Crystals that contain cobalt, with computed longitudinal speed of sound, Young's modulus and bulk modulus

For 10 crystals that contain cobalt, the longitudinal speed of sound, Young's modulus and bulk modulus were calculated with EAM, using LAMMPS 22 Jul 2025, and the results are collected in the following table.

| crystal | longitudinal speed of sound (km/s) | Young's modulus (GPa) | bulk modulus (GPa) |
|---|---|---|---|
| TaCoCu (Cmcm) | 4.452 | 159.80 | 174.0 |
| Co2Ag3 (R-3m) | 4.588 | 132.38 | 142.6 |
| CoNi3Pd2 (C2) | 4.633 | 130.91 | 147.9 |
| CoCu3 (R-3m) | 4.812 | 142.11 | 134.3 |
| Fe3CoNi5Pd3 (Pmm2) | 4.826 | 140.22 | 151.3 |
| CoPd5 (C2/m) | 4.941 | 159.13 | 203.5 |
| Fe3Co3Ni2 (P2/m) | 5.072 | 138.10 | 150.6 |
| Co2Ni3Cu (Cm) | 5.377 | 183.54 | 162.6 |
| ZrCo2 (cubic Laves) | 5.451 | 169.77 | 162.4 |
| CoMo2 (I4/mcm) | 6.593 | 326.08 | 252.2 |

The Young's modulus and the bulk modulus are seen to rise together in most cases, so that crystals with a higher Young's modulus tend to show a higher bulk modulus. If CoCu3 is compared with CoNi3Pd2, the tendency is seen to be reversed. The Young's modulus of CoCu3 (142.11 GPa) is higher than that of CoNi3Pd2 (130.91 GPa), whereas its bulk modulus (134.3 GPa) is lower than that of CoNi3Pd2 (147.9 GPa). The bulk modulus ranges from 134.3 GPa for CoCu3 to 252.2 GPa for CoMo2.